Calculations with PBEsol in VASP 6.6.1 provide the mean nearest-neighbour distance and net spin moment per atom of the 14 crystals that contain copper shown in the table below. Of the quantities listed, only the mean atomic mass is independent of the calculations, since it is fixed by the formula.

| crystal | mean atomic mass (u) | mean nearest-neighbour distance (Å) | net moment per atom (μB) |
|---|---|---|---|
| Y6Fe3Cu (P-3) | 76.45 | 2.730 | 0.06 |
| Co2NiCuPt2 (Pmm2) | 105.04 | 2.545 | 0.83 |
| MnCu5 (Cmmm) | 62.11 | 2.537 | 0.63 |
| Mn3Cu3Sb2As (P3m1) | 74.88 | 2.514 | 1.43 |
| Fe6CuSn4 (R-3m) | 79.41 | 2.511 | 1.13 |
| NbCo2Cu (P3m1) | 68.58 | 2.479 | 0.74 |
| Al5Cu2IrRu (Pmm2) | 61.70 | 2.463 | 0.07 |
| Fe2CoCu (Pmmm) | 58.54 | 2.438 | 1.56 |
| CoCu5 (R-3m) | 62.78 | 2.345 | 0.25 |
| KVCu3S4 (P-43m) | 45.44 | 2.311 | 0.11 |
| Ba4CoCuHg2O8 (I4/mmm) | 75.06 | 2.136 | 0.11 |
| Sr2FeCuO6 (Fm-3m) | 39.06 | 2.037 | 0.35 |
| MgCd2Cu2HgO6 (Cm) | 56.07 | 2.034 | 0.15 |
| FeCuSn2O6 (R3) | 45.28 | 2.012 | 0.50 |

Within this set, the largest mean nearest-neighbour distance belongs to Y6Fe3Cu (2.730 Å), while the smallest mean nearest-neighbour distance is found for FeCuSn2O6 (2.012 Å). The table shows a broad tendency for the mean nearest-neighbour distance to follow the mean atomic mass: where the mean atomic mass is higher, the mean nearest-neighbour distance is usually larger too. Ba4CoCuHg2O8 departs from this tendency. Its mean atomic mass is higher than that of MnCu5 (75.06 u against 62.11 u), yet its mean nearest-neighbour distance is smaller (2.136 Å against 2.537 Å). Although the mean atomic mass of Y6Fe3Cu (76.45 u) is close to that of Ba4CoCuHg2O8 (75.06 u), their mean nearest-neighbour distance differs markedly: 2.730 Å against 2.136 Å.